### Crystals of two elements: bulk modulus, formation energy and Poisson's ratio

For 10 crystals of two elements, the bulk modulus, formation energy and Poisson's ratio were calculated with PET-OMat-S using UPET, and the results are collected in the table below.

```
crystal  structure  bulk modulus (GPa)  formation energy (eV/atom)  Poisson's ratio
CrSi2       P6_422               197.9                     -0.3358             0.22
Co3Cu         Cmmm               184.4                      0.1172             0.31
AlCu8       I4/mmm               137.2                     -0.0848             0.34
Ag2Mo         Immm               136.7                      0.6041             0.38
NbAg4         I4/m               111.5                      0.2849             0.39
AlP      rock salt                95.6                     -0.3447             0.26
MnAl2     fluorite                87.4                      0.0645             0.29
LaSc7        P-6m2                46.5                      0.0440             0.29
InTe     NiAs type                40.5                     -0.2848             0.32
LiCl     rock salt                32.1                     -1.9638             0.24
```

The formation energy and the Poisson's ratio broadly move together. A crystal with a higher formation energy will usually have a higher Poisson's ratio, though not always. The trend does not hold everywhere. Compare MnAl2 and InTe, with a formation energy of 0.0645 eV/atom and -0.2848 eV/atom respectively. Although MnAl2 has the higher formation energy, its Poisson's ratio of 0.29 is lower than the 0.32 found for InTe.